This table holds the elastic constant C44, formation energy, maximum zone-centre phonon frequency without LO shift and minimum optical phonon frequency that I calculated for 9 crystals that contain zinc. The calculations were done with optPBE-vdW in VASP.

```
crystal             C44 (GPa)  formation energy (eV/atom)  max. phonon at Γ, no LO shift (cm⁻¹)  min. optical phonon at Γ (cm⁻¹)
Zn3Be2Se4S (I-4m2)         43                      -0.797                                524.59                               50
ZnAlPSe (R3m)              32                      -0.713                                418.35                               79
ZnAlSeN (R3m)              35                      -0.648                                504.90                               97
NaZn2AlTe4 (I-42m)         15                      -0.560                                295.27                               38
Zn2GaPN4 (I-4)            142                      -0.496                                833.18                              167
ZnAlSbSe (R3m)             24                      -0.460                                332.17                               49
Zn2AlAgTe4 (I-42m)         25                      -0.416                                295.23                               38
ZnBeTe2 (P3m1)             23                      -0.398                                438.16                               51
Zn2AlAuTe4 (I-42m)         26                      -0.382                                295.27                               27
```

- The largest value of elastic constant C44 in this set, 142 GPa, is that of Zn2GaPN4. The smallest, 15 GPa, is that of NaZn2AlTe4.
- Crystals with a higher elastic constant C44 mostly have a higher maximum zone-centre phonon frequency without LO shift as well.
- This does not hold for Zn2AlAuTe4 and ZnBeTe2. Although Zn2AlAuTe4 has the higher elastic constant C44 (26 GPa against 23 GPa), its maximum zone-centre phonon frequency without LO shift of 295.27 cm⁻¹ is lower than that of ZnBeTe2, 438.16 cm⁻¹.
- Averaged over the 6 crystals that contain aluminium, the elastic constant C44 is 26 GPa, against 69 GPa for the remaining ones.